For 12 crystals of space group C2/c, the formation energy, density and band gap were calculated with PBE using VASP 6.6.1. The results are collected in the following table. The mean atomic mass is not a product of the calculations. It is fixed by the chemical formula.

```
crystal    formation energy (eV/atom)  density (g/cm³)  mean atomic mass (u)  band gap (eV)
Co2Ir                          0.0139            14.08                 103.4           0.00
AgSbS2                        −0.1972             4.94                  73.4           1.35
GaAuO3                        −0.8370             8.21                  62.9           1.30
Cd2P3Cl                       −0.3816             4.21                  58.9           1.13
NiP2                          −0.3821             4.49                  40.2           0.35
AlTlH4                         0.1056             5.42                  39.2           1.20
Nb2O5                         −2.6961             5.07                  38.0           2.55
Sc3AlInN5                     −1.2516             5.12                  34.7           1.08
MgZnGe2O6                     −1.8520             4.72                  33.1           2.37
Zn3P2O8                       −1.9532             3.59                  29.7           3.42
Si2GeO6                       −2.3253             3.68                  25.0           3.34
Li5ZrP3                       −0.8208             2.26                  24.3           0.94
```

The highest density in the table belongs to Co2Ir, at 14.08 g/cm³. The lowest belongs to Li5ZrP3, at 2.26 g/cm³. A higher density generally goes together with a higher mean atomic mass in this table. Comparing Sc3AlInN5 with Cd2P3Cl gives a counterexample. The density is higher for Sc3AlInN5 (5.12 g/cm³ against 4.21 g/cm³), while the mean atomic mass is lower (34.7 u against 58.9 u). Density follows from the mean atomic mass and the volume per atom. For Cd2P3Cl the larger volume per atom, 23.237 Å³ against 11.246 Å³ for Sc3AlInN5, more than compensates for its heavier atoms, so Cd2P3Cl is the less dense. Taking the 4 crystals that contain phosphorus as a group gives a mean density of 3.64 g/cm³, compared with 6.41 g/cm³ for the rest of the table. Band gaps calculated with PBE are usually smaller than measured ones.